Calculated Poisson's ratio and volume per atom for crystals of space group Amm2

Below are Poisson's ratio and volume per atom for 15 crystals of space group Amm2. All values come from PET-OMAD-S calculations run in UPET 0.3.1.

\begin{tabular}{lrr}
\hline
crystal & Poisson's ratio & volume per atom (Å³) \\
\hline
CsRbAg4I6 & 0.290 & 38.1 \\
GaIn3Sb3As & 0.292 & 31.5 \\
Al2In2BiAs3 & 0.309 & 27.5 \\
Al2InBSb2As2 & 0.281 & 24.2 \\
La2Hg3Pt3 & 0.365 & 22.1 \\
Lu3In2Pt3Sn & 0.335 & 20.3 \\
CaHfPt2 & 0.346 & 19.5 \\
ZrTiCu2 & 0.404 & 15.4 \\
ZrWSi3Ge & 0.247 & 15.0 \\
Ti3Mo3Si4 & 0.252 & 14.3 \\
RbBC7 & 0.227 & 13.7 \\
KBC7 & 0.228 & 13.0 \\
BaBC7 & 0.231 & 12.9 \\
YSc2In2N5 & 0.240 & 12.4 \\
TiVB2 & 0.168 & 9.6 \\
\hline
\end{tabular}

CsRbAg4I6 and TiVB2 mark the two ends of the range in volume per atom, with 38.1 Å³ and 9.6 Å³. Most crystals with a larger volume per atom also have a higher Poisson's ratio, with some exceptions. Compare CsRbAg4I6 and ZrTiCu2. With 38.1 Å³, the volume per atom of CsRbAg4I6 is larger than the 15.4 Å³ of ZrTiCu2, yet its Poisson's ratio, 0.290, is lower than 0.404. GaIn3Sb3As and La2Hg3Pt3 also run against the trend. The volume per atom of GaIn3Sb3As is larger (31.5 Å³ against 22.1 Å³), but the Poisson's ratio of GaIn3Sb3As, 0.292, is lower than the 0.365 found for La2Hg3Pt3. Crystals that contain arsenic, 3 in number, average 27.7 Å³ in volume per atom, compared with 17.2 Å³ for the rest.

Calculations of this kind do not show whether all of these crystals can be made. Some exist only on paper.